### Aluminium vacancies in crystals that contain ruthenium compared by maximum shift of a host atom and outward shift of the neighbours

For 10 aluminium vacancies in crystals that contain ruthenium we tabulate the maximum shift of a host atom and outward shift of the neighbours. These are computed results, obtained with PBEsol using VASP 6.6.1.

| crystal | crystal structure | defect | max. shift of a host atom (Å) | mean outward shift of neighbours (Å) |
|---|---|---|---|---|
| Al4CoRu | R-3m | Al vacancy (10-fold site), cell of 23 atoms | 1.0 | -0.093 |
| Al2Ru | Fddd | Al vacancy, cell of 23 atoms | 0.3 | -0.080 |
| Al8Cu2PtRu | C222 | Al vacancy (next to 11 Al, 2 Cu, 1 Pt and 1 Ru), cell of 35 atoms | 0.3 | -0.020 |
| Al4RuOs | C2/m | Al vacancy (next to 9 Al, 3 Os and 2 Ru), cell of 35 atoms | 0.2 | -0.036 |
| Al6CoRu3 | P3m1 | Al vacancy (site 2 of 6), cell of 29 atoms | 0.2 | -0.047 |
| AlRu | R-3m | Al vacancy, −1.5% biaxial strain in the (111) plane, cell of 31 atoms | 0.1 | -0.083 |
| Al6CoNi2Ru3 | P-3m1 | Al vacancy (next to 6 Al, 3 Co, 1 Ni and 4 Ru), cell of 35 atoms | 0.1 | -0.018 |
| Al6Ni2IrRu3 | P4mm | Al vacancy (next to 6 Al, 2 Ir, 2 Ni and 4 Ru), cell of 23 atoms | 0.1 | -0.029 |
| Al4NiRhRu2 | Pmm2 | Al vacancy (next to 6 Al, 2 Rh and 6 Ru), cell of 31 atoms | 0.1 | -0.018 |
| TiNbAl2Ru4 | P4/mmm | Al vacancy (site 1 of 2), cell of 31 atoms | 0.0 | -0.009 |

As a general trend, a crystal with a larger outward shift of the neighbours tends to have a smaller maximum shift of a host atom. Compare the Al vacancy in Al8Cu2PtRu with the Al vacancy in AlRu. The outward shift of the neighbours is -0.020 Å for the Al vacancy in Al8Cu2PtRu and -0.083 Å for the Al vacancy in AlRu, so the Al vacancy in Al8Cu2PtRu has the larger outward shift of the neighbours, but its maximum shift of a host atom is larger: 0.3 Å against 0.1 Å. The 3 crystals that contain nickel have a mean outward shift of the neighbours of -0.022 Å, the others a mean of -0.053 Å.